Table of mean nearest-neighbour distance, elastic constant C44 and Young's modulus: crystals that contain yttrium

The mean nearest-neighbour distance, elastic constant C44 and Young's modulus of 10 crystals that contain yttrium were computed with SevenNet, using SevenNet-l3i5, and are shown in the following table.

| crystal | mean nearest-neighbour distance (Å) | C44 (GPa) | Young's modulus (GPa) |
|---|---|---|---|
| ErYCu2 (Heusler) | 2.993 | 24 | 66.9 |
| Y4PN3 (Pm-3m) | 2.570 | 78 | 190.7 |
| Y3TiN4 (Pm-3m) | 2.387 | 106 | 274.7 |
| Y4AlN5 (R-3m) | 2.369 | 95 | 197.9 |
| LuYBi2O6 (P3m1) | 2.315 | 53 | 91.2 |
| Y2Sc2GaN5 (R3m) | 2.303 | 91 | 231.9 |
| Y2Sc3GaN6 (P3m1) | 2.287 | 98 | 251.4 |
| NaYPb2O6 (P4/mmm) | 2.276 | 30 | 115.3 |
| YSc2Ga2N5 (I-4m2) | 2.076 | 62 | 138.3 |
| YTaSi2O8 (I-4m2) | 1.732 | 83 | 234.8 |

Of the crystals in the table, ErYCu2 has the largest mean nearest-neighbour distance (2.993 Å) and YTaSi2O8 the smallest (1.732 Å). Knowing the mean nearest-neighbour distance of a crystal in this table tells little about its Young's modulus. Compare LuYBi2O6 and Y2Sc2GaN5. Their mean nearest-neighbour distance is close (2.315 Å against 2.303 Å), their Young's modulus is not (91.2 GPa against 231.9 GPa).